# Table of formation energy, net spin moment per atom and mean nearest-neighbour distance for crystals of two elements

The table lists the formation energy, net spin moment per atom and mean nearest-neighbour distance of 8 crystals of two elements. All values were calculated with revPBE in GPAW.

| crystal | formation energy (eV/atom) | net moment per atom (μB) | mean nearest-neighbour distance (Å) |
|---|---|---|---|
| Fe3Pt (Cu3Au type) | -0.0900 | 2.17 | 2.6668 |
| VFe (CsCl type) | -0.1190 | 0.40 | 2.5196 |
| GaFe3 (Cu3Au type) | -0.1311 | 1.76 | 2.6118 |
| Al2Co (CdI2 type) | -0.2023 | 0.20 | 2.4782 |
| FePt3 (Cu3Au type) | -0.2093 | 1.09 | 2.7784 |
| AlFe (CsCl type) | -0.2845 | 0.36 | 2.5101 |
| CoSi (CsCl type) | -0.3491 | 0.33 | 2.4305 |
| VPt3 (Cu3Au type) | -0.4371 | 0.31 | 2.7831 |

The net spin moment per atom ranges from 0.20 μB for Al2Co to 2.17 μB for Fe3Pt. Where the formation energy is higher, the net spin moment per atom is mostly larger too. Al2Co and AlFe break the tendency. With -0.2023 eV/atom, the formation energy of Al2Co is higher than the -0.2845 eV/atom of AlFe. Its net spin moment per atom, 0.20 μB, is smaller than the 0.36 μB of AlFe. 4 crystals in the table belong to the Cu3Au type. Their mean net spin moment per atom is 1.33 μB. The others average 0.32 μB.